For 12 point defects in crystals that contain oxygen, the distance to the site's neighbours and change in volume per atom were calculated with r2SCAN using the unnamed code, and the results are collected in the table.

| crystal | crystal structure | defect | mean distance to neighbours (Å) | change in volume (%) |
|---|---|---|---|---|
| AlCuO2 | P6_3/mmc | Co-doped, cell of 32 atoms | 1.922 | -0.2 |
| Pt2PbO4 | P-1 | 12.5% N | 1.929 | 0.2 |
| WO3 | P6/mmm | 16.7% Ag | 1.990 | 1.0 |
| CdO | rock salt | Ga-doped, cell of 32 atoms | 2.073 | -1.0 |
| Ti2O | CdI2 type | 25% N | 2.096 | 0.4 |
| CoPtO2 | R-3m | 25% Ag | 2.100 | 1.7 |
| Zn2SiSnO6 | R3 | In-doped, cell of 40 atoms | 2.102 | 3.0 |
| YGaO3 | P6_3cm | Sn-doped, cell of 30 atoms | 2.121 | 2.9 |
| Sc2O3 | C2/m | N-doped, cell of 30 atoms | 2.178 | 0.7 |
| TiZnO3 | R-3 | Hg-doped, cell of 40 atoms | 2.319 | 2.4 |
| TaBiO4 | P-1 | P-doped, cell of 24 atoms | 2.522 | 5.5 |
| SrO2 | Cmcm | 25% Ba | 2.654 | 5.7 |

A larger distance to the site's neighbours tended to go with a larger change in volume per atom in this set. Ga-doped CdO did not follow this tendency. Its distance to the site's neighbours was larger than that of Pt2PbO4 with 12.5% N (2.073 Å against 1.929 Å), yet its change in volume per atom was smaller, at -1.0 % against 0.2 %. SrO2 with 25% Ba gave the largest distance to the site's neighbours of all the crystals listed (2.654 Å), and Co-doped AlCuO2 gave the smallest distance to the site's neighbours (1.922 Å). A nearly equal distance to the site's neighbours did not mean a similar change in volume per atom: Ga-doped CdO (2.073 Å) and CoPtO2 with 25% Ag (2.100 Å) gave a change in volume per atom of -1.0 % and 1.7 %, respectively.